### The minimum optical phonon frequency and maximum zone-centre phonon frequency without LO shift of crystals that contain oxygen

Listed below are 19 crystals that contain oxygen together with their minimum optical phonon frequency and maximum zone-centre phonon frequency without LO shift, as calculated in the unnamed plane-wave code at the r2SCAN+D3(BJ) level.

| crystal | min. optical phonon at Γ (cm⁻¹) | max. phonon at Γ, no LO shift (cm⁻¹) |
|---|---|---|
| TiO2 (rutile) | 88.0 | 821 |
| TiGeO4 (P6_3mc) | −65.7 | 1058 |
| TeO3 (R-3c) | 228.3 | 853 |
| TiO2 (I4_1/amd) | 142.8 | 637 |
| TeO2 (Aea2) | −40.8 | 642 |
| WO2 (R3m) | 498.2 | 739 |
| LaGaO3 (R-3c) | 37.5 | 731 |
| SiGeO4 (I4_1/a) | 87.3 | 902 |
| InCuO2 (P6_3/mmc) | 36.0 | 733 |
| SiO2 (I-42d) | 154.3 | 1121 |
| CO2 (P6_222) | −263.5 | 1267 |
| Rh2O3 (R-3c) | 202.0 | 635 |
| H15C14SO (P-1) | 36.7 | 3193 |
| TiO2 (R3m) | −262.9 | 761 |
| ScTaO4 (P-4m2) | −135.3 | 696 |
| Sc2Zr2O7 (Fd-3m) | −131.0 | 809 |
| YTlO3 (R32) | 104.9 | 564 |
| AlAgO2 (P6_3/mmc) | 45.1 | 817 |
| SrTiO3 (R3c) | 23.0 | 847 |

- The maximum zone-centre phonon frequency without LO shift and the minimum optical phonon frequency show no obvious connection across these crystals.
- The minimum optical phonon frequency ranges from −263.5 cm⁻¹ for CO2 up to 498.2 cm⁻¹ for WO2.
- The maximum zone-centre phonon frequency without LO shift hardly separates WO2 (739 cm⁻¹) from InCuO2 (733 cm⁻¹). The minimum optical phonon frequency, by contrast, does: 498.2 cm⁻¹ against 36.0 cm⁻¹.

Imaginary frequencies are written as negative numbers in this table. Such a frequency indicates that the structure, as set up here, is not stable.